## Nitrogen interstitials and their calculated maximum shift of a host atom and defect formation energy

In a series of unnamed-code calculations with r2SCAN, the maximum shift of a host atom and defect formation energy were determined for 9 nitrogen interstitials, and the table summarizes the outcome.

```
crystal	crystal structure	defect	max. shift of a host atom (Å)	defect formation energy (eV)
Ti2N	P4_2/mnm	N interstitial, cell of 25 atoms	0.07	2.69
Ti8C5	R-3m	N interstitial, cell of 27 atoms	0.10	-4.04
Ag	fcc	N interstitial, cell of 28 atoms	0.13	3.36
RuAs2	Pnnm	N interstitial, cell of 25 atoms	0.26	3.15
TaW	Cmmm	N interstitial, cell of 33 atoms	0.32	-1.22
MnS	I-4m2	N interstitial, cell of 33 atoms	0.49	1.95
GaInN2	P3m1	N interstitial, cell of 37 atoms	0.56	3.22
Sc2GaIn2N5	Cm	N interstitial, cell of 31 atoms	0.57	2.89
CoSi2	fluorite	N interstitial, cell of 49 atoms	1.43	2.07
```

The maximum shift of a host atom of the N interstitial in CoSi2, 1.43 Å, is the largest in the set, whereas that of the N interstitial in Ti2N, 0.07 Å, is the smallest. Comparing the maximum shift of a host atom with the defect formation energy, we find no consistent pattern in these data.